Calculated band gap, effective hole mass and mean nearest-neighbour distance for crystals of three elements

The table below lists the band gap, effective hole mass and mean nearest-neighbour distance of 11 crystals of three elements. All values were calculated with RPBE in SIESTA 5.4.2.

| crystal | band gap (eV) | hole mass (mₑ) | mean nearest-neighbour distance (Å) |
|---|---|---|---|
| Mg4TeSe3 (R3m) | 1.690 | 0.534 | 2.6649 |
| ZrSn3S8 (R-3m) | 0.659 | 1.120 | 2.6220 |
| AuBS2 (I-42d) | 1.559 | 0.669 | 2.1251 |
| ScAlO3 (R3c) | 4.638 | 1.176 | 1.9392 |
| Al4AsP3 (Cm) | 1.607 | 0.309 | 2.4120 |
| TiSi2O6 (C2) | 4.111 | 2.886 | 1.6665 |
| ScGaO3 (R3m) | 1.862 | 0.634 | 2.0674 |
| SiSn3C4 (P-43m) | 1.653 | 0.506 | 2.0553 |
| NaSnP (P6_3mc) | 0.608 | 0.435 | 2.7868 |
| KTaO3 (R-3) | 4.483 | 2.646 | 2.0959 |
| Zn2SiO4 (spinel) | 2.365 | 1.186 | 1.8209 |

I found that a larger band gap usually went together with a larger effective hole mass. An exception to this was Mg4TeSe3: its band gap (1.690 eV) was larger than that of ZrSn3S8 (0.659 eV), but its effective hole mass (0.534 mₑ) was smaller than that of ZrSn3S8 (1.120 mₑ). The mean effective hole mass was 1.706 mₑ for the 5 crystals that contain oxygen and 0.596 mₑ for the remaining ones. At the top end, the effective hole mass of TiSi2O6 was 2.886 mₑ. At the bottom end was Al4AsP3, with an effective hole mass of 0.309 mₑ.